### A table of net spin moments per atom for crystals that contain sulfur

For this exercise we took 6 crystals that contain sulfur and calculated their net spin moments per atom with optB86b-vdW, using VASP 6.6.1. The results are in the table. All structures had been relaxed with PBEsol before we ran the calculations described here. The mean atomic mass depended only on the formula, so it was not part of the calculated results.

\begin{tabular}{lrrr}
\hline
crystal & structure & net moment per atom (μB) & mean atomic mass (u) \\
\hline
MnCu2SnS4 & I-4 & 0.6 & 54 \\
MnCu2SnS4 & I-42m & 0.6 & 54 \\
MnCd2S3 & I-4m2 & 0.0 & 63 \\
CsCoCuS2 & I-4m2 & 0.5 & 64 \\
ZnCoPb2S4 & P4/mmm & 0.2 & 83 \\
MnHg2S3 & I-4m2 & 0.0 & 92 \\
\hline
\end{tabular}

The net spin moment per atom and the mean atomic mass tended to move in opposite directions. Crystals whose net spin moment per atom was larger mostly had a mean atomic mass that was lower. The trend breaks for ZnCoPb2S4 and MnCd2S3. Although the net spin moment per atom of ZnCoPb2S4 is larger (0.2 μB, compared with 0.0 μB for MnCd2S3), the mean atomic mass of ZnCoPb2S4 is higher (83 u, compared with 63 u). The 3 crystals that contain copper had a mean net spin moment per atom of 0.6 μB. For the other crystals the mean was 0.1 μB.